### Results for crystals that contain arsenic: minimum direct gaps

Calculated values of minimum direct gaps follow for 8 crystals that contain arsenic. Method: G0W0@PBE. Program: VASP 6.6.1. Geometry relaxation was done with a different method, PBE, before these calculations. Mean atomic mass is included for reference. It is derived from the formula alone.

```json
[
  {"crystal": "Li2TaAsO6 (P4/m)", "mean atomic mass (u)": 36.6, "minimum direct gap (eV)": 3.264},
  {"crystal": "AlGa2As2P (I-4m2)", "mean atomic mass (u)": 57.9, "minimum direct gap (eV)": 1.902},
  {"crystal": "Al4Sb2AsP (Pm)", "mean atomic mass (u)": 57.2, "minimum direct gap (eV)": 1.364},
  {"crystal": "Ga4As3P (I-42m)", "mean atomic mass (u)": 66.8, "minimum direct gap (eV)": 1.263},
  {"crystal": "Ga4As3P (Cm)", "mean atomic mass (u)": 66.8, "minimum direct gap (eV)": 1.227},
  {"crystal": "Ga5InAs3P3 (P3m1)", "mean atomic mass (u)": 65.1, "minimum direct gap (eV)": 1.213},
  {"crystal": "Ga4As3P (P3m1)", "mean atomic mass (u)": 66.8, "minimum direct gap (eV)": 1.168},
  {"crystal": "In4AsP3 (Amm2)", "mean atomic mass (u)": 78.4, "minimum direct gap (eV)": 0.583}
]
```

Sorting by mean atomic mass roughly reverses the order by minimum direct gap. A higher mean atomic mass mostly means a smaller minimum direct gap. Compare Ga4As3P (I-42m) and Ga5InAs3P3. Mean atomic mass: 66.8 u and 65.1 u. Minimum direct gap: 1.263 eV and 1.213 eV. So Ga4As3P (I-42m) has the higher mean atomic mass but the larger minimum direct gap.